**Computed values of minimum direct gaps for crystals that contain zirconium**

Calculations with HSE03 in the unnamed code were carried out for 19 crystals that contain zirconium, and the resulting minimum direct gaps are tabulated below. The crystal structures had been relaxed with PBEsol before these calculations were made. The mean atomic mass is not a result of the calculations but follows directly from the chemical formula.

```
crystal     structure  minimum direct gap (eV)  mean atomic mass (u)
ZrGeO4           Cmmm                     2.82                 37.98
ZrSeO           P2_13                     3.38                 62.06
Ba2ZrTiO6       Fm-3m                     3.67                 50.97
Zr2SnPbO6      P4/mmm                     2.82                 60.44
ZrO2           Pca2_1                     5.41                 41.07
BaSrZrPbO6       Pmmm                     3.26                 61.94
BaCaZr2O6      P4/mmm                     4.94                 45.59
BaSrZrTiO6       Pmmm                     3.68                 46.00
ZrTiPb2O6        Pmm2                     3.39                 64.95
ZrTiO4         Pmn2_1                     4.80                 33.85
ZrSiC2         P6_3mc                     1.14                 35.83
SrZr2PbO6       I-42m                     4.37                 57.33
Ce3ZrO8          C2/m                     3.46                 53.30
ZrHf3O8          Pmm2                     5.97                 62.89
BaSrZrSnO6       Pmmm                     5.14                 53.09
Ba3ZrTi2O9     P4/mmm                     3.15                 49.53
ZrTiS4          P-4m2                     0.96                 44.56
ZrO2         P4_2/nmc                     5.55                 41.07
BaZrS3       P6_3/mmc                     0.26                 64.95
```

When the mean atomic mass is compared with the minimum direct gap, no consistent pattern is found for these crystals.